How crystals of space group P4/mnc compare in density and lattice parameter c

The table below lists the density and lattice parameter c of 7 crystals of space group P4/mnc, all calculated with PBE in VASP.

```
crystal,density (g/cm³),c (Å)
Ag2SnCl6,3.38,8.056
Na2SnCl6,2.39,8.799
Rb2SnCl6,2.94,10.467
K2SnCl6,2.51,10.522
K2SnBr6,3.51,11.211
K2PbBr6,3.89,11.473
K2SnI6,4.01,12.424
```

No other crystal in the table reaches the density of K2SnI6, 4.01 g/cm³, and none falls below that of Na2SnCl6, 2.39 g/cm³. A higher density generally goes with a larger lattice parameter c here, although individual crystals may not follow it. The rule does not hold for every pair. Ag2SnCl6 has a higher density than K2SnCl6 (3.38 g/cm³ against 2.51 g/cm³), yet a smaller lattice parameter c (8.056 Å against 10.522 Å).